This brief collects calculated values of maximum shift of a host atom, outward shift of the neighbours and maximum gap near the Fermi level for 9 point defects in crystals that contain nitrogen. All calculations were done with PBEsol in the unnamed plane-wave code.

```
crystal,crystal structure,defect,max. shift of a host atom (Å),mean outward shift of neighbours (Å),max. gap near the Fermi level (eV)
AlIn5N6,P3m1,"N vacancy (site 6 of 6), cell of 35 atoms",0.2,0.166,0.29
Hf2N2O,C2/m,"Hf vacancy (next to 4 N and 2 O), cell of 29 atoms",0.8,0.212,1.46
YAl6GaIn4N12,P1,"N vacancy (site 8 of 12), cell of 23 atoms",0.1,0.048,1.57
YSc2In2N5,C2/m,"In-on-Sc antisite, cell of 30 atoms",0.1,0.057,1.76
Al2GaInN4,Cm,"Ga-on-In antisite (site 1 of 2), cell of 32 atoms",0.2,-0.149,1.86
Ga3AlN4,Cm,"N vacancy (site 3 of 4), cell of 31 atoms",0.1,-0.061,1.92
GaAlN2,P-4m2,"N vacancy, cell of 31 atoms",0.1,-0.044,2.34
Ge2SiN4,Cc,"Si-on-Ge antisite (site 2 of 2), cell of 28 atoms",0.1,-0.089,2.58
SiGe5N8,Cc,"Si-on-Ge antisite (site 1 of 5), cell of 28 atoms",0.1,-0.083,2.71
```

Crystals with a larger outward shift of the neighbours tend to have a smaller maximum gap near the Fermi level. Compare the N vacancy in GaAlN2 with the Ga-on-In antisite in Al2GaInN4: the outward shift of the neighbours is -0.044 Å for the N vacancy in GaAlN2 and -0.149 Å for the Ga-on-In antisite in Al2GaInN4, so the N vacancy in GaAlN2 has the larger outward shift of the neighbours. Its maximum gap near the Fermi level, however, is larger, 2.34 eV against 1.86 eV.

The largest maximum gap near the Fermi level in the table belongs to the Si-on-Ge antisite in SiGe5N8, at 2.71 eV, and the smallest to the N vacancy in AlIn5N6, at 0.29 eV. The mean maximum gap near the Fermi level is 1.37 eV among the 4 crystals that contain indium and 2.20 eV among those that do not.